# Crystals with the rutile structure: Young's modulus, band gap, lattice parameter c and bulk modulus

The Young's modulus, band gap, lattice parameter c and bulk modulus shown here for 8 crystals with the rutile structure are calculated values. Quantum ESPRESSO 7.5 was used, with PBEsol as the method. The band gaps given here were calculated with PBEsol, which usually yields smaller values than measurement.

```
crystal	Young's modulus (GPa)	band gap (eV)	c (Å)	bulk modulus (GPa)
CaF2	64.0	6.83	3.5413	69.58
CdF2	56.4	2.70	3.5121	84.91
HgH2	16.6	1.63	3.3359	13.74
MnF2	75.1	2.04	3.2737	93.66
OsO2	262.4	0.00	3.1833	311.27
IrO2	278.9	0.00	3.1566	299.43
RuO2	262.2	0.00	3.0927	285.64
MgH2	80.8	3.47	3.0074	51.67
```

- A mean band gap of 0.00 eV is found for the 3 crystals that contain oxygen, compared with 3.33 eV for the rest.
- When the crystals are compared by bulk modulus, those with the higher values are mostly found to have a smaller band gap.
- This does not hold for every pair. CaF2 has a higher bulk modulus than HgH2 (69.58 GPa against 13.74 GPa), but a larger band gap (6.83 eV against 1.63 eV).